Listed here are 12 crystals that contain cadmium with their density, mean nearest-neighbour distance and band gap, as calculated with LDA in Quantum ESPRESSO 7.5. The mean atomic mass in the table is not a result of the calculations. It follows directly from the formula.

| crystal | mean atomic mass (u) | density (g/cm³) | mean nearest-neighbour distance (Å) | band gap (eV) |
|---|---|---|---|---|
| V2Cd2O7 (C2/m) | 39.9 | 4.92 | 1.7911 | 2.316 |
| MgZnCdS3 (C222_1) | 49.7 | 3.87 | 2.3747 | 1.985 |
| ZnCd2S3 (I-4m2) | 64.4 | 4.85 | 2.4032 | 1.149 |
| CdS (zinc blende) | 72.2 | 5.03 | 2.4924 | 0.912 |
| ZnCdSe2 (R3m) | 83.9 | 5.73 | 2.4607 | 0.553 |
| CdTe2 (Pa-3) | 122.5 | 6.98 | 2.8248 | 0.212 |
| CdAu (NiAs type) | 154.7 | 12.43 | 2.7298 | 0.000 |
| LaCd (CsCl type) | 125.7 | 7.51 | 3.3047 | 0.000 |
| Hf2Cd (I4/mmm) | 156.5 | 12.87 | 3.0026 | 0.000 |
| ZnCdO2 (P3m1) | 52.4 | 6.52 | 1.9907 | 0.000 |
| CdSe (rock salt) | 95.7 | 7.42 | 2.7774 | 0.000 |
| CdHg3S4 (P-43m) | 105.3 | 7.14 | 2.5074 | 0.000 |

No crystal here exceeds the mean nearest-neighbour distance of LaCd, which is 3.3047 Å, and none falls below that of V2Cd2O7, which is 1.7911 Å. Where one crystal has a larger mean nearest-neighbour distance than another, its mean atomic mass is usually higher too. The tendency does not hold for CdTe2 and CdAu: with 2.8248 Å the mean nearest-neighbour distance of CdTe2 is larger than the 2.7298 Å of CdAu, while the mean atomic mass of CdTe2, 122.5 u, is lower than that of CdAu, 154.7 u. CdAu and CdSe have nearly the same mean nearest-neighbour distance, 2.7298 Å and 2.7774 Å, but clearly different mean atomic masses: 154.7 u and 95.7 u.